Calculated values of the Young's modulus and maximum zone-centre phonon frequency without LO shift are given below for 16 crystals of space group P3m1. They were obtained with PBE+D3(BJ), using the unnamed code.

| crystal | Young's modulus (GPa) | max. phonon at Γ, no LO shift (cm⁻¹) |
|---|---|---|
| AgSbI4 | 8 | 163.77 |
| NaInBr4 | 22 | 179.05 |
| In4TeSe2S | 37 | 244.95 |
| Nb2Te3Se | 41 | 269.85 |
| GaIn3Se3S | 40 | 274.95 |
| Ga3InTe4 | 42 | 276.79 |
| Ti2Te3Se | 35 | 292.00 |
| ScInSiS | 59 | 321.59 |
| Ta2Mo2TeSe7 | 79 | 336.11 |
| Zr2SeS3 | 66 | 336.29 |
| NbSnSe2S2 | 62 | 345.12 |
| W2Mo2TeSe7 | 102 | 346.38 |
| PtSnS4 | 66 | 351.79 |
| NbWTe2S2 | 54 | 376.35 |
| Ge2SeS3 | 57 | 388.15 |
| Al8Se5S3 | 48 | 478.26 |

Among the crystals listed, W2Mo2TeSe7 has the highest Young's modulus, at 102 GPa, whereas the lowest Young's modulus, 8 GPa, belongs to AgSbI4. In general, a higher Young's modulus is accompanied by a higher maximum zone-centre phonon frequency without LO shift, although the relation is not strict. Comparison of Ta2Mo2TeSe7 with Al8Se5S3 shows a departure from this pattern. The Young's modulus of Ta2Mo2TeSe7 is higher (79 GPa compared with 48 GPa), whereas its maximum zone-centre phonon frequency without LO shift is lower (336.11 cm⁻¹ compared with 478.26 cm⁻¹). A further exception is provided by Zr2SeS3 and NbWTe2S2. The higher Young's modulus is found for Zr2SeS3 (66 GPa against 54 GPa), yet its maximum zone-centre phonon frequency without LO shift of 336.29 cm⁻¹ is lower than the 376.35 cm⁻¹ obtained for NbWTe2S2. Not all of the crystals considered here are necessarily accessible in practice. Calculations of this kind do not decide that question, and some of the crystals exist only on paper.